**Crystals with the zinc-blende structure compared by minimum direct gaps**

I calculated the minimum direct gaps for 7 crystals with the zinc-blende structure with r2SCAN0, using VASP 6.6.1, and put the results in the table below. Structural relaxation was done separately, with r2SCAN, before any of these values were calculated. The mean atomic mass is taken from the formula, not from any of the calculations.

| crystal | mean atomic mass (u) | minimum direct gap (eV) |
|---|---|---|
| AlN | 20.5 | 6.69 |
| MgS | 28.2 | 5.60 |
| ZnS | 48.7 | 4.46 |
| CdS | 72.2 | 3.07 |
| MgTe | 76.0 | 4.30 |
| HgS | 116.3 | 1.17 |
| HgTe | 164.1 | 0.38 |

There is a general tendency for the minimum direct gap to be smaller where the mean atomic mass is higher, with some exceptions. MgTe doesn't fit that tendency. Its mean atomic mass is higher than that of CdS (76.0 u against 72.2 u), yet its minimum direct gap is larger (4.30 eV against 3.07 eV). At the top end for minimum direct gap is AlN with 6.69 eV. At the bottom is HgTe with 0.38 eV. The series ZnS 4.46 eV, CdS 3.07 eV, HgS 1.17 eV swaps one element for the next one down its group, and each swap lowers the minimum direct gap.